### Table of change in volume per atom and distance to the site's neighbours for point defects in crystals that contain hafnium

The table lists the change in volume per atom and distance to the site's neighbours of 7 point defects in crystals that contain hafnium. All values were calculated with PW91 in SIESTA.

| crystal | crystal structure | defect | change in volume (%) | mean distance to neighbours (Å) |
|---|---|---|---|---|
| HfSiO4 | Cmmm | 6.25% Cl | 5.259 | 2.3937 |
| Sr2HfRuO6 | I4/m | 16.7% N | 0.882 | 2.0165 |
| ZrHf2TiO8 | Pmm2 | N-doped, cell of 24 atoms | 0.692 | 1.9682 |
| ZrHf4N5 | Immm | 10% O | 0.205 | 2.3564 |
| HfWO5 | Pm | 20% N | -0.091 | 2.0516 |
| Hf4NbC5 | I4/mmm | 10% O | -0.256 | 2.3479 |
| Zr2HfTiN4 | P4/mmm | 25% W | -2.347 | 2.2301 |

There is no clear trend between the change in volume per atom and the distance to the site's neighbours among these crystals. The distance to the site's neighbours ranges from 1.9682 Å for N-doped ZrHf2TiO8 to 2.3937 Å for HfSiO4 with 6.25% Cl. A mean distance to the site's neighbours of 2.1075 Å holds for the 4 crystals that contain oxygen. The other crystals have a mean distance to the site's neighbours of 2.3115 Å.